### Minimum direct gap, c-axis phonon-limited electron mobility at 300 K and lattice parameter a of crystals of space group I-4m2

Table 1 gives calculated values of minimum direct gap, c-axis phonon-limited electron mobility at 300 K and lattice parameter a for 8 crystals of space group I-4m2. The calculations used PBEsol and were run in Quantum ESPRESSO. Mobilities combine HSE06 bands (VASP) with GGA electron–phonon couplings (Quantum ESPRESSO).

| crystal | minimum direct gap (eV) | c-axis phonon-limited electron mobility at 300 K (cm²/(V s)) | a (Å) |
|---|---|---|---|
| GeSnO4 | 1.879 | 257.8 | 3.8776 |
| AlB2N3 | 3.458 | 636.8 | 2.7072 |
| Al2InN3 | 1.704 | 791.2 | 3.2316 |
| B3PN2 | 1.487 | 578.6 | 2.7727 |
| AlB2As3 | 0.560 | 205.9 | 3.5514 |
| AlB2PN2 | 1.103 | 164.7 | 2.9694 |
| AlB2P3 | 0.576 | 271.8 | 3.3695 |
| ScGa2N3 | 2.407 | 990.8 | 3.2646 |

The c-axis phonon-limited electron mobility at 300 K ranges from 164.7 cm²/(V s) for AlB2PN2 to 990.8 cm²/(V s) for ScGa2N3. The data show a tendency for the minimum direct gap and the c-axis phonon-limited electron mobility at 300 K to move together. A crystal with a larger minimum direct gap mostly has a higher c-axis phonon-limited electron mobility at 300 K. A counterexample is found in GeSnO4 and B3PN2. With 1.879 eV against 1.487 eV, GeSnO4 has the larger minimum direct gap. With 257.8 cm²/(V s) against 578.6 cm²/(V s), its c-axis phonon-limited electron mobility at 300 K is still lower than that of B3PN2. The 5 crystals that contain nitrogen have a mean c-axis phonon-limited electron mobility at 300 K of 632.4 cm²/(V s). The remaining crystals average 245.2 cm²/(V s).